## Calculated formation energy and maximum zone-centre phonon frequency without LO shift of crystals of space group I4/mmm

We calculate the formation energy and maximum zone-centre phonon frequency without LO shift of 20 crystals of space group I4/mmm with PBEsol, using the unnamed code, and collect the results in the table below.

| crystal | formation energy (eV/atom) | max. phonon at Γ, no LO shift (cm⁻¹) |
|---|---|---|
| Ga2InC2 | 0.95 | 451.0 |
| Li2BC2 | 0.78 | 1521.8 |
| ZnPb2H6 | 0.34 | 1309.0 |
| Hf8Cr | 0.17 | 188.0 |
| Zn4Ni | 0.14 | 248.8 |
| AlHg2 | 0.08 | 178.4 |
| MnCo5Ni2 | 0.02 | 309.1 |
| Tl4Bi3Sb | 0.00 | 80.7 |
| AlAg8 | -0.05 | 202.2 |
| Ta2Mo3 | -0.19 | 263.6 |
| AgPdSn | -0.29 | 189.3 |
| CaCu2Sn2 | -0.30 | 194.3 |
| Zn2Sn3S5 | -0.44 | 291.1 |
| Hf2WC3 | -0.62 | 698.1 |
| LaFe2As2 | -0.74 | 329.1 |
| YRu2Si2 | -0.93 | 401.1 |
| SrCu2S2 | -0.96 | 306.9 |
| ThPt2Si2 | -1.07 | 428.0 |
| Sr2Zn3As2O2 | -1.34 | 478.7 |
| Na2La2Zr3O10 | -3.10 | 772.1 |

In this table the maximum zone-centre phonon frequency without LO shift does not follow the formation energy in any clear way. The formation energy is highest for Ga2InC2, at 0.95 eV/atom, and lowest for Na2La2Zr3O10, at -3.10 eV/atom.